The table below lists the minimum optical phonon frequency and longitudinal speed of sound of 14 crystals of three elements, which I calculated with PET-OMat-S in UPET.

| crystal | structure | min. optical phonon at Γ (cm⁻¹) | longitudinal speed of sound (km/s) |
|---|---|---|---|
| HfTiB2 | P2_1/m | 151 | 6.718 |
| Si2GeSn | P-4m2 | 79 | 5.293 |
| Cr4GeS8 | F-43m | 140 | 6.052 |
| MnCo2Ge | Heusler | 214 | 6.089 |
| HfTaC2 | P-4m2 | 121 | 5.019 |
| Al2CO | R-3m | 144 | 10.093 |
| ZrTa3Si4 | Pmmm | -95 | 5.093 |
| TiAl2Co2 | I4/mmm | 165 | 6.492 |
| CoPt7Si8 | Pm | 11 | 4.750 |
| MnMoP2 | P-3m1 | 177 | 6.844 |
| Ir2SiGe | P2_1/m | 80 | 4.697 |
| ScAl5N6 | P-4m2 | 127 | 9.712 |
| NaIrS2 | P-3m1 | 110 | 4.385 |
| CoRhRu2 | P-6m2 | 119 | 6.059 |

On the whole, crystals with a higher longitudinal speed of sound also have a higher minimum optical phonon frequency, though the rule is not strict. Not every pair fits. For Al2CO and MnCo2Ge the longitudinal speed of sound is 10.093 km/s and 6.089 km/s, the minimum optical phonon frequency 144 cm⁻¹ and 214 cm⁻¹, so Al2CO has the lower minimum optical phonon frequency in spite of its higher longitudinal speed of sound. The minimum optical phonon frequency ranges from -95 cm⁻¹ for ZrTa3Si4 up to 214 cm⁻¹ for MnCo2Ge. A near match in longitudinal speed of sound, 5.019 km/s for HfTaC2 and 5.093 km/s for ZrTa3Si4, does not carry over to the minimum optical phonon frequency, which is 121 cm⁻¹ and -95 cm⁻¹.

In this table I list imaginary phonon frequencies as negative numbers. A negative entry therefore tells us that the structure is not stable in this form.